For 15 crystals that contain selenium, the table gives density and Poisson's ratio as calculated with rev-vdW-DF2 in VASP.

```
crystal             density (g/cm³)  Poisson's ratio
CdSe (zinc blende)             5.46             0.37
RuSe2 (CdI2 type)              7.38             0.37
Ni2SeS (P4mm)                  5.59             0.32
HgSe (Pnma)                    8.54             0.30
Hg2SeS (P2_1/m)                8.16             0.30
ReSeS (P-3m1)                  8.88             0.28
Al2TeSe (P6_3mc)               3.83             0.25
GaSe (P6_3/mmc)                4.93             0.24
ScSbSe3 (R3m)                  5.27             0.24
BiSbSe3 (R3m)                  6.73             0.24
MoSeS (P3m1)                   6.07             0.23
RuSe2 (Pa-3)                   8.05             0.23
HfSnSe2S2 (P-3m1)              6.02             0.23
ZrSeS (P2/m)                   4.69             0.22
Hf2Se3S (P3m1)                 7.18             0.21
```

Hg2SeS and RuSe2 (Pa-3) have nearly the same density, 8.16 g/cm³ and 8.05 g/cm³, but clearly different Poisson's ratios, 0.30 and 0.23. No clear link between density and Poisson's ratio appears in these data.